**Band gap, energy above the bulk and ionisation energy in sheets that contain sulfur, calculated values**

rVV10 calculations in the unnamed plane-wave code supply the band gap, energy above the bulk and ionisation energy for the 10 sheets that contain sulfur of this table.

```
crystal,form,band gap (eV),energy above the bulk (J/m²),ionisation energy (eV)
WMoTe2S2,2 layers,0.8,0.4,5.1
ZrS3,2 layers,1.2,0.4,6.2
AgBP2S6,3 layers,1.1,0.3,5.8
GaS,2 layers,1.6,0.3,6.0
SiS2,3 layers,1.3,0.4,6.6
Nb2S5,2 layers,0.8,0.3,6.7
V2Pd3S8,3 layers,1.1,0.5,6.6
InS,2 layers,1.0,0.3,6.2
W2MoS6,single layer,1.7,0.5,5.9
SbS2,4 layers,1.0,0.6,5.0
```

Across these crystals, the band gap gives no clear guide to the energy above the bulk.